Formation energy, phonon-limited resistivity at 300 K, electron–phonon coupling constant and electron mean free path at 300 K for a set of crystals that contain iridium

Below, 9 crystals that contain iridium are listed together with their formation energy, phonon-limited resistivity at 300 K, electron–phonon coupling constant and electron mean free path at 300 K. All values were obtained from calculations with PBEsol in the unnamed code.

```
crystal           formation energy (eV/atom)  resistivity from phonons at 300 K (μΩ cm)  electron–phonon coupling λ  electron mean free path at 300 K (nm)
TiTaIrMo (F-43m)                      −0.583                                         10                       0.168                                   22.3
Al2Ir (P-62m)                         −0.755                                         10                       0.189                                   20.1
In2Ir (P4/mmm)                        −0.105                                         10                       0.226                                   16.4
IrO2 (rutile)                         −0.884                                          8                       0.156                                   16.3
IrRuO4 (P-42_1m)                      −1.011                                         14                       0.220                                   11.4
IrW (Pmma)                            −0.315                                         10                       0.434                                    8.4
Al7Ir (Cmmm)                          −0.226                                         16                       0.502                                    8.0
Al4CuIr (I422)                        −0.429                                         18                       0.510                                    7.0
Al5Ir (I4/mcm)                        −0.443                                         42                       0.337                                    6.9
```

A general tendency is observed for the formation energy and the electron–phonon coupling constant to rise together. An exception is formed by In2Ir and Al4CuIr: In2Ir has the higher formation energy (−0.105 eV/atom against −0.429 eV/atom), yet its electron–phonon coupling constant is smaller (0.226 against 0.510). Values of formation energy extend from −1.011 eV/atom, calculated for IrRuO4, up to −0.105 eV/atom, calculated for In2Ir.